# Young's modulus, bulk modulus, density and Debye temperature for a set of crystals of space group Pm-3m

For 11 crystals of space group Pm-3m, the table gives the Young's modulus, bulk modulus, density and Debye temperature as calculated with SevenNet-0. The calculations were run in SevenNet.

```
crystal   Young's modulus (GPa)  bulk modulus (GPa)  density (g/cm³)  elastic Debye temperature (K)
HfTa3C4                   359.6                 318            13.88                          463.6
Hf3VC4                    370.9                 261            11.18                          527.3
Co3PbC                     98.8                 154            11.06                          264.2
ZnCo3C                    207.4                 206             8.07                          474.3
Zn4Te3Se                   54.6                  54             6.58                          207.9
As                        119.6                  78             6.12                          339.2
SrSn3Te4                   48.4                  38             5.62                          185.3
Sr4Te3Se                   47.6                  34             4.64                          201.3
Sc3TiN4                   259.2                 207             4.50                          705.0
ScAl3N4                   423.2                 300             4.06                         1010.4
Ca3PF3                     79.2                  57             2.28                          440.1
```

The lowest Young's modulus belongs to Sr4Te3Se, at 47.6 GPa. The highest belongs to ScAl3N4, at 423.2 GPa. Crystals with a higher bulk modulus mostly have a higher Young's modulus as well. HfTa3C4 and Hf3VC4 go against this. The bulk modulus of HfTa3C4 is higher (318 GPa against 261 GPa), but its Young's modulus is lower than that of Hf3VC4 (359.6 GPa against 370.9 GPa).